Calculated band gap and mean nearest-neighbour distance of crystals of four elements

Here you find 9 crystals of four elements with their band gap and mean nearest-neighbour distance, all calculated with PBE using the unnamed plane-wave code.

\begin{tabular}{lrrr}
\hline
crystal & structure & band gap (eV) & mean nearest-neighbour distance (Å) \\
\hline
Au3PtSn2Bi2 & P3m1 & 0.0 & 2.8415 \\
LaScTa2S8 & Cm & 0.8 & 2.4159 \\
ScTlTeSe & R3m & 0.5 & 2.9559 \\
Be3CdTe2S2 & R3m & 1.4 & 2.3231 \\
Sr3LiTaO6 & R-3c & 3.9 & 2.1666 \\
Rb4CrPtF12 & R-3m & 0.0 & 2.1733 \\
Ba2TiRuO6 & Fm-3m & 0.0 & 2.1707 \\
ZnGa2PbO6 & P-6m2 & 0.0 & 2.0633 \\
ZnSnSeS & P3m1 & 1.2 & 2.5239 \\
\hline
\end{tabular}

Of all entries, ScTlTeSe has the largest mean nearest-neighbour distance, at 2.9559 Å, and ZnGa2PbO6 the smallest, at 2.0633 Å. Among these crystals, knowing the band gap tells me little about the mean nearest-neighbour distance.